The table lists the density and volume per atom of 14 crystals that contain yttrium, calculated with PET-OMat-S in UPET. Mean atomic masses were computed from the formula of each crystal and are not results of the calculations.

```
crystal             density (g/cm³)  volume per atom (Å³)  mean atomic mass (u)
YNi2Ge2 (I4/mmm)              7.225                 16.16                 70.31
KYAl2Au2 (Cm)                 6.939                 22.97                 95.98
Y3Sc4GaN8 (Pmmm)              5.169                 12.61                 39.27
Y4Sb2Te3 (P-43m)              4.403                 41.15                109.10
YB3O6 (Ibam)                  3.599                 10.03                 21.73
YB2C2 (P4/mbm)                4.366                 10.23                 26.91
YRh2ReSi2 (Cmmm)              9.035                 16.45                 89.52
LaYTa2S8 (Cm)                 4.901                 23.89                 70.52
Y4InN5 (R-3m)                 6.244                 14.37                 54.05
RbYS2 (R-3m)                  3.578                 27.67                 59.62
Y2Sc4GaInN8 (Fmm2)            5.448                 12.46                 40.89
LaYCr2O6 (R3)                 5.932                 11.98                 42.78
Y2TaNbO8 (Immm)               5.901                 13.59                 48.30
YOs2ReSi2 (Cmmm)             11.904                 16.55                118.62
```

A larger volume per atom is mostly accompanied by a higher mean atomic mass in this table. Compared with YRh2ReSi2, RbYS2 has a larger volume per atom (27.67 Å³ against 16.45 Å³) and nevertheless a lower mean atomic mass (59.62 u against 89.52 u). Y4Sb2Te3 has the largest volume per atom of all entries, 41.15 Å³, while YB3O6 has the smallest volume per atom, 10.03 Å³.